**Point defects in crystals that contain vanadium: density of states near the Fermi level, substitution energy, distance to the site's neighbours and change in volume per atom**

Density of states near the Fermi level, substitution energy, distance to the site's neighbours and change in volume per atom, calculated with PBEsol in the unnamed code, for 17 point defects in crystals that contain vanadium. Values are below.

```
crystal    crystal structure                                                               defect  DOS within 0.4 eV of the Fermi level (states/eV per atom)  substitution energy (eV)  mean distance to neighbours (Å)  change in volume (%)
ZrV2                I4_1/amd  Na-doped, +2.4% biaxial strain in the (001) plane, cell of 24 atoms                                                       1.53                      2.98                             3.20                 2.212
V15Ru                  Pm-3m                                           Cr-doped, cell of 32 atoms                                                       1.39                     -0.06                             2.52                -0.477
V3Pd                   Pm-3n                                           Ag-doped, cell of 32 atoms                                                       1.34                      1.61                             2.69                 0.467
V3Ge                   Pm-3n                                           Si-doped, cell of 32 atoms                                                       1.26                     -0.53                             2.59                -0.429
V3Pt                   Pm-3n                                           Ta-doped, cell of 32 atoms                                                       1.22                      0.20                             2.81                 1.191
VRh                   P4/mmm                                           Ni-doped, cell of 32 atoms                                                       1.06                      0.35                             2.61                -0.769
V3Co                   Pm-3n                                           Nb-doped, cell of 32 atoms                                                       1.04                      0.52                             2.72                 1.342
VPt3              Cu3Au type                                           Ag-doped, cell of 32 atoms                                                       0.99                      1.14                             2.76                 0.366
V3Cu2                 I4/mmm                                           Ni-doped, cell of 25 atoms                                                       0.79                     -0.46                             2.67                -0.387
NbVC2                  P-6m2                                            B-doped, cell of 36 atoms                                                       0.72                     -0.03                             2.20                 0.833
VIr3              Cu3Au type                                           Pt-doped, cell of 32 atoms                                                       0.69                      0.09                             2.70                 0.195
V5S4                    I4/m                                            N-doped, cell of 27 atoms                                                       0.62                      1.03                             2.14                -2.013
Hf2TiVSi4                 Pm                                           Mo-doped, cell of 32 atoms                                                       0.49                      0.21                             2.65                 0.244
VMoB4                   Pmmm                                           Nb-doped, cell of 24 atoms                                                       0.45                      0.10                             2.38                 2.177
TaVC2                   R-3m                                            W-doped, cell of 28 atoms                                                       0.43                      1.48                             2.17                -0.526
TiVC2                 P4/mmm                                           Mn-doped, cell of 32 atoms                                                       0.43                      2.41                             2.05                -1.144
VB2                   P6/mmm                                           Ga-doped, cell of 24 atoms                                                       0.40                      4.24                             1.93                 5.767
```

For density of states near the Fermi level, Na-doped ZrV2 is at the top with 1.53 states/eV per atom and Ga-doped VB2 at the bottom with 0.40 states/eV per atom. Trend: larger distance to the site's neighbours, higher density of states near the Fermi level. It holds for most rows, not all. One case that does not fit: Ag-doped VPt3 against Cr-doped V15Ru. The distance to the site's neighbours of Ag-doped VPt3 is larger (2.76 Å against 2.52 Å). Its density of states near the Fermi level is lower (0.99 states/eV per atom against 1.39 states/eV per atom). Pt-doped VIr3 and Si-doped V3Ge are another exception. Pt-doped VIr3 has the larger distance to the site's neighbours (2.70 Å against 2.59 Å), but its density of states near the Fermi level is lower (0.69 states/eV per atom against 1.26 states/eV per atom).